Mean nearest-neighbour distance, lattice parameter c and lattice parameter b for a set of crystals of space group Pmn2_1 that contain germanium

Values: mean nearest-neighbour distance, lattice parameter c and lattice parameter b of 8 crystals of space group Pmn2_1 that contain germanium, obtained from r2SCAN calculations run in GPAW 26.7.0.

| crystal | mean nearest-neighbour distance (Å) | c (Å) | b (Å) |
|---|---|---|---|
| Pt2SiGe | 2.45 | 6.053 | 5.746 |
| Pd2SiGe | 2.47 | 6.218 | 5.751 |
| TiPtSiGe | 2.51 | 5.256 | 6.019 |
| HfNiGe2 | 2.47 | 5.454 | 6.076 |
| Si3Ge | 2.36 | 6.704 | 6.404 |
| CdCu2GeS4 | 2.30 | 6.303 | 6.549 |
| NiPtGe | 2.37 | 7.212 | 6.553 |
| Li2CdGeS4 | 2.31 | 6.413 | 6.875 |

The lattice parameter b mostly falls as the mean nearest-neighbour distance rises: a larger mean nearest-neighbour distance tends to come with a smaller lattice parameter b. TiPtSiGe goes against this: its mean nearest-neighbour distance is larger than that of Pt2SiGe (2.51 Å against 2.45 Å), yet its lattice parameter b is larger (6.019 Å against 5.746 Å). The lattice parameter b is largest for Li2CdGeS4, at 6.875 Å, and smallest for Pt2SiGe, at 5.746 Å. Mean lattice parameter b: 5.980 Å for the 4 crystals that contain silicon, 6.513 Å for the rest.